### Crystals of space group P6/mmm: densities of states near the Fermi level

Calculations with BLYP in Quantum ESPRESSO 7.5 give the densities of states near the Fermi level of the 7 crystals of space group P6/mmm listed in the table below. The geometry of each crystal comes from an earlier relaxation with PBEsol, which is a different method from the one used here. The mean atomic mass in the table is not a result of the calculations. It follows directly from the formula.

<table>
<tr><th>crystal</th><th>DOS within 0.2 eV of the Fermi level (states/eV per atom)</th><th>mean atomic mass (u)</th></tr>
<tr><td>CrB2</td><td>0.89</td><td>25</td></tr>
<tr><td>CoSi</td><td>0.35</td><td>44</td></tr>
<tr><td>CaCu5</td><td>0.41</td><td>60</td></tr>
<tr><td>ZnCo</td><td>0.68</td><td>62</td></tr>
<tr><td>GaCo3Ge2</td><td>0.86</td><td>65</td></tr>
<tr><td>GaIr3Ge2</td><td>0.46</td><td>132</td></tr>
<tr><td>CaPt5</td><td>0.57</td><td>169</td></tr>
</table>

Of all the crystals in the table, CrB2 has the highest density of states near the Fermi level, 0.89 states/eV per atom, and CoSi the lowest, 0.35 states/eV per atom. For the crystals at hand, the mean atomic mass does not follow the density of states near the Fermi level in any recognisable way.